Films with (110) faces: minimum direct gap and surface energy

I ran PBE calculations in the unnamed plane-wave code on 6 films with (110) faces to get their minimum direct gap and surface energy. The table gives the results.

| crystal | crystal structure | film | minimum direct gap (eV) | surface energy (J/m²) |
|---|---|---|---|---|
| BeS(110) | zinc blende | 8.6 Å | 3.22 | 0.62 |
| GaP(110) | zinc blende | 15.6 Å | 1.70 | 0.75 |
| BAs(110) | zinc blende | 10.2 Å | 1.59 | 1.46 |
| NaLaO2(110) | I4_1/amd | 6.8 Å | 2.00 | 1.10 |
| BaS(110) | rock salt | 9.1 Å | 2.29 | 0.62 |
| AlP(110) | zinc blende | 15.6 Å | 1.68 | 0.90 |

Where the surface energy is higher, the minimum direct gap tends to be smaller, with some exceptions. Compare NaLaO2(110) with GaP(110): the first has the higher surface energy (1.10 J/m² against 0.75 J/m²) and still the larger minimum direct gap (2.00 eV against 1.70 eV). The largest minimum direct gap here belongs to BeS(110), at 3.22 eV. At the other end is BAs(110), with 1.59 eV.